# Calculated minimum optical phonon frequency, maximum zone-centre phonon frequency without LO shift and lattice parameter a of crystals of space group P3

Calculations with PET-OMAD-S in UPET were carried out for 7 crystals of space group P3, and the resulting minimum optical phonon frequency, maximum zone-centre phonon frequency without LO shift and lattice parameter a are tabulated below. Unlike the other columns, the mean atomic mass is obtained from the formula alone and was not calculated.

```
crystal	mean atomic mass (u)	min. optical phonon at Γ (cm⁻¹)	max. phonon at Γ, no LO shift (cm⁻¹)	a (Å)
TiSi2GeO8	25	-38.10	1167.98	5.2362
ZrSi2GeO8	29	-42.29	1159.68	5.2942
Si2GeSnO8	31	-69.30	1164.26	5.1971
HfSi2GeO8	36	-41.15	1165.38	5.2976
WSi2GeO8	37	-68.86	1078.82	5.2491
Hf4Ta5VSi6	115	61.44	407.85	7.5926
La3Ga2TlPb3	154	14.05	146.75	7.9242
```

At one end of the range lies TiSi2GeO8, whose maximum zone-centre phonon frequency without LO shift of 1167.98 cm⁻¹ is the highest in the table. At the other end lies La3Ga2TlPb3, with 146.75 cm⁻¹. Crystals with a higher maximum zone-centre phonon frequency without LO shift are generally found to have a lower mean atomic mass, although the trend is not followed in every case.

Exceptions do occur. For HfSi2GeO8, a maximum zone-centre phonon frequency without LO shift of 1165.38 cm⁻¹ is found together with a mean atomic mass of 36 u, and for ZrSi2GeO8, a maximum zone-centre phonon frequency without LO shift of 1159.68 cm⁻¹ together with a mean atomic mass of 29 u. Thus HfSi2GeO8 has the higher maximum zone-centre phonon frequency without LO shift, but its mean atomic mass is higher. For TiSi2GeO8 1167.98 cm⁻¹, ZrSi2GeO8 1159.68 cm⁻¹, HfSi2GeO8 1165.38 cm⁻¹, the maximum zone-centre phonon frequency without LO shift does not change in one direction as the varied element moves down its group.

Each negative frequency in the table is taken to represent an imaginary mode, and it follows that the structure is not stable in this form. Calculations of this kind do not show whether all of these crystals can be made, and some of them exist only on paper.